This table collects 9 crystals that contain sulfur together with their effective electron mass, effective hole mass and band gap. The values come from calculations with PBEsol, run in FLEUR MaX-R8.1. Before these calculations, the crystal structures had been relaxed with a different method, PBE. The mean atomic mass is worked out from the formula, not from the calculations.

```
crystal  structure  electron mass (mₑ)  hole mass (mₑ)  mean atomic mass (u)  band gap (eV)
Pb2SeS       Fd-3m                0.12            0.13                 131.4          0.348
Cd2TeS       P-4m2                0.05            0.13                  96.1          0.339
NaLuSeS     I4_1md                0.36            0.51                  77.2          1.862
MgHgS2        P3m1                0.11            0.29                  72.3          0.658
Zn3SeS2       P3m1                0.13            0.31                  56.5          1.306
Zn4CdS5      I-4m2                0.15            0.34                  53.4          1.554
NaNbS2    P6_3/mmc                0.57            0.65                  45.0          0.566
ScCuS2        P3m1                0.75            0.47                  43.2          0.834
Mn2SO         R-3m                0.32            0.38                  39.5          0.414
```

The effective electron mass runs from 0.05 mₑ for Cd2TeS up to 0.75 mₑ for ScCuS2. Crystals with a larger effective hole mass mostly have a larger effective electron mass as well. The trend is not followed by NaLuSeS and ScCuS2. The effective hole mass of NaLuSeS is larger (0.51 mₑ, against 0.47 mₑ for ScCuS2), while the effective electron mass of NaLuSeS, at 0.36 mₑ, is smaller than the 0.75 mₑ of ScCuS2.